## Maximum atomic spin moment and maximum gap near the Fermi level of point defects in crystals that contain lead

This table gives maximum atomic spin moment and maximum gap near the Fermi level for 12 point defects in crystals that contain lead. The values are not measured. They were calculated with PBEsol, using VASP.

| crystal | crystal structure | defect | max. spin moment of an atom (μB) | max. gap near the Fermi level (eV) |
|---|---|---|---|---|
| TiFe2PbO6 | R3 | Pb interstitial, cell of 41 atoms | 3.58 | 0.22 |
| Sc2SnPbO6 | R3 | Mn-doped, cell of 30 atoms | 3.54 | 0.90 |
| Cs2PbO3 | Cmcm | 5.56% N | 0.60 | 0.40 |
| MgPbO3 | R3c | 25% Ag | 0.44 | 0.76 |
| RbPb2I5 | I4/mcm | 10% Se | 0.43 | 1.70 |
| PbTiO3 | P4mm | 16.7% In | 0.39 | 0.99 |
| PbF2 | Immm | 12.5% O, +1.6% biaxial strain in the (110) plane | 0.34 | 2.92 |
| PbCl2 | – | 12.5% Te, sheet | 0.33 | 2.14 |
| V2Pb3O8 | C2 | Al-doped, cell of 26 atoms | 0.32 | 2.41 |
| Zr3Ti2Pb5O15 | Cm | Al-doped, cell of 25 atoms | 0.20 | 1.50 |
| Pb2BrClF2 | P4mm | F vacancy, cell of 23 atoms | 0.08 | 2.10 |
| ZrTiPb2O6 | P4mm | O vacancy (next to 1 Ti), cell of 29 atoms | 0.03 | 1.73 |

Crystals with a larger maximum atomic spin moment mostly have a smaller maximum gap near the Fermi level. This is a tendency, not a strict rule. PbF2 with 12.5% O and the O vacancy in ZrTiPb2O6 do not follow this tendency. PbF2 with 12.5% O has the larger maximum atomic spin moment (0.34 μB against 0.03 μB), but its maximum gap near the Fermi level is larger (2.92 eV against 1.73 eV).